The table below lists the outward shift of the neighbours and defect formation energy of 9 barium vacancies. All values were calculated with PBE in VASP.

| crystal | crystal structure | defect | mean outward shift of neighbours (Å) | defect formation energy (eV) |
|---|---|---|---|---|
| Ba3Ca | P6_3/mmc | Ba vacancy, cell of 23 atoms | -0.028 | 1.055 |
| Ba2AlSb | Amm2 | Ba vacancy (next to 4 Al, 8 Ba and 3 Sb), cell of 31 atoms | -0.008 | 1.968 |
| BaRu2As2 | I4/mmm | Ba vacancy, cell of 24 atoms | -0.019 | 2.934 |
| BaSi2 | Pnma | Ba vacancy (9-fold site), cell of 23 atoms | 0.025 | 4.185 |
| Ba2TaFeO6 | P4/mmm | Ba vacancy, cell of 29 atoms | 0.016 | 6.352 |
| BaPbSO6 | F-43m | Ba vacancy, cell of 35 atoms | 0.208 | 6.593 |
| BaZrO3 | P4/mmm | Ba vacancy, +1.5% biaxial strain in the (001) plane, cell of 29 atoms | 0.104 | 8.223 |
| Ba2TiPbO6 | P4mm | Ba vacancy, cell of 29 atoms | 0.119 | 8.386 |
| Ba2SrTi3O9 | P4mm | Ba vacancy (site 2 of 2), cell of 29 atoms | 0.014 | 8.516 |

Looking at the defect formation energy column, the largest value is 8.516 eV for the Ba vacancy in Ba2SrTi3O9 and the smallest is 1.055 eV for the Ba vacancy in Ba3Ca. The defect formation energy and the outward shift of the neighbours tend to go together in this table: a higher defect formation energy usually comes with a larger outward shift of the neighbours. The Ba vacancy in Ba2SrTi3O9 and the Ba vacancy in BaPbSO6 go against this trend. The Ba vacancy in Ba2SrTi3O9 has the higher defect formation energy of the two (8.516 eV against 6.593 eV), yet its outward shift of the neighbours (0.014 Å) is smaller than that of the Ba vacancy in BaPbSO6 (0.208 Å).